The Debye temperature, lattice parameter b and volume per atom in this table came from PET-MAD-S 1.6 calculations run in UPET 0.3.1, one for each of the 7 crystals of space group P2/m that contain nitrogen.

| crystal | elastic Debye temperature (K) | b (Å) | volume per atom (Å³) |
|---|---|---|---|
| ZrHf2N2 | 411.34 | 3.2310 | 14.11 |
| Sc3GaIn2N6 | 618.22 | 3.1923 | 11.42 |
| ZrHfTiN3 | 582.24 | 3.1621 | 11.13 |
| Sc3Ga2InN6 | 680.06 | 3.1465 | 10.93 |
| Ti2TaNbN4 | 585.65 | 3.0306 | 10.09 |
| ZrHfMo2N4 | 618.60 | 3.0034 | 11.07 |
| NbMo3N4 | 673.36 | 2.8707 | 10.21 |

On the whole, lattice parameter b and volume per atom moved together here. Where the lattice parameter b was larger, the volume per atom was mostly larger. Sc3Ga2InN6 and ZrHfMo2N4 were among the cases that broke the trend. With 3.1465 Å, Sc3Ga2InN6 had a lattice parameter b that was larger than the 3.0034 Å of ZrHfMo2N4, and still its volume per atom of 10.93 Å³ was smaller than the 11.07 Å³ of ZrHfMo2N4. Looking down the volume per atom column, ZrHf2N2 came out on top with 14.11 Å³, while Ti2TaNbN4 was at the other end with 10.09 Å³.